### Table: mean nearest-neighbour distance, lattice parameter c and lattice parameter b of crystals of space group Cm

This table holds the calculated mean nearest-neighbour distance, lattice parameter c and lattice parameter b of 6 crystals of space group Cm. The calculations were done in VASP 6.6.1 at the N12 level.

| crystal | mean nearest-neighbour distance (Å) | c (Å) | b (Å) |
|---|---|---|---|
| In6Bi2Sb3P | 2.75 | 7.944 | 4.591 |
| HgCdSe2 | 2.65 | 7.520 | 4.349 |
| In6Sb3As2P | 2.65 | 7.681 | 4.427 |
| Ga4SbAs3 | 2.47 | 7.041 | 4.069 |
| In6Sb3PN2 | 2.42 | 7.223 | 4.125 |
| Ca3NbVO8 | 1.88 | 6.644 | 5.682 |

The lattice parameter c is largest for In6Bi2Sb3P (7.944 Å) and smallest for Ca3NbVO8 (6.644 Å). In most cases, the crystal with the larger mean nearest-neighbour distance also has the larger lattice parameter c. An exception: Ga4SbAs3 has a mean nearest-neighbour distance of 2.47 Å and In6Sb3PN2 one of 2.42 Å, so the mean nearest-neighbour distance of Ga4SbAs3 is larger. Even so, the lattice parameter c of Ga4SbAs3 (7.041 Å) is smaller than that of In6Sb3PN2 (7.223 Å).